**Calculated values of elastic constant C13, density and mean nearest-neighbour distance for crystals of space group R3m that contain antimony**

For 13 crystals of space group R3m that contain antimony, the elastic constant C13, density and mean nearest-neighbour distance were calculated with PET-OMat-S+D3(BJ), using UPET. The results are collected in the following table.

```
crystal	C13 (GPa)	density (g/cm³)	mean nearest-neighbour distance (Å)
Al2SbAs	34.2	4.021	2.5131
Al5BiSb4	27.8	4.644	2.6713
AlGaSbAs	30.2	4.675	2.5161
GaAlSb2	24.6	4.872	2.6580
AlIn3Sb3P	28.4	5.157	2.5889
Ga7Sb3As4	29.6	5.377	2.5079
Ga4In3Sb7	24.5	5.562	2.6936
SbAsTe2S	27.6	6.029	2.8357
Sb2Te2S	14.7	6.076	2.8966
InSbTe2S	23.7	6.132	2.8538
BiSbSeS2	23.3	6.157	2.7866
Bi2Sb2Se3S3	21.7	6.324	2.7827
BiSbSe2S	22.4	6.531	2.8081
```

The highest elastic constant C13 in the table was that of Al2SbAs, 34.2 GPa, and the lowest was that of Sb2Te2S, 14.7 GPa. As a tendency, the density decreased across the table as the elastic constant C13 increased. This did not hold for Ga7Sb3As4 and Al5BiSb4. The elastic constant C13 of Ga7Sb3As4 was higher (29.6 GPa against 27.8 GPa), while its density was higher (5.377 g/cm³ against 4.644 g/cm³). The tendency was likewise broken by BiSbSeS2 when set beside Sb2Te2S. Its elastic constant C13 was higher, 23.3 GPa as opposed to 14.7 GPa for Sb2Te2S, while its density was higher, 6.157 g/cm³ as opposed to 6.076 g/cm³. The elastic constant C13 of Al5BiSb4, 27.8 GPa, lay close to that of SbAsTe2S, 27.6 GPa. Their density, on the other hand, was clearly different: 4.644 g/cm³ against 6.029 g/cm³.